# Crystals of two elements: calculated density of states near the Fermi level and basal-plane product of resistivity and mean free path

The table lists the density of states near the Fermi level and basal-plane product of resistivity and mean free path of 7 crystals of two elements, which we calculate with PBEsol in VASP.

| crystal | structure | DOS within 0.2 eV of the Fermi level (states/eV per atom) | basal-plane product of resistivity and mean free path (×10⁻¹⁶ Ω m²) |
|---|---|---|---|
| VGa2 | P6/mmm | 0.72 | 16.4 |
| Ni2B | I4/mcm | 0.60 | 9.2 |
| TiH2 | rutile | 0.31 | 22.8 |
| Al5Mo | R32 | 0.26 | 21.0 |
| NbGa2 | P6/mmm | 0.52 | 14.5 |
| TaCu2 | P6/mmm | 0.34 | 28.7 |
| NiIr | P4/mmm | 1.21 | 4.7 |

The basal-plane product of resistivity and mean free path tends to fall as the density of states near the Fermi level rises: where the density of states near the Fermi level is higher, the basal-plane product of resistivity and mean free path is mostly smaller. TaCu2 and Al5Mo go against this tendency: TaCu2 has the higher density of states near the Fermi level (0.34 states/eV per atom against 0.26 states/eV per atom), yet its basal-plane product of resistivity and mean free path is larger, 28.7 ×10⁻¹⁶ Ω m² against 21.0 ×10⁻¹⁶ Ω m². The density of states near the Fermi level ranges from 0.26 states/eV per atom for Al5Mo to 1.21 states/eV per atom for NiIr.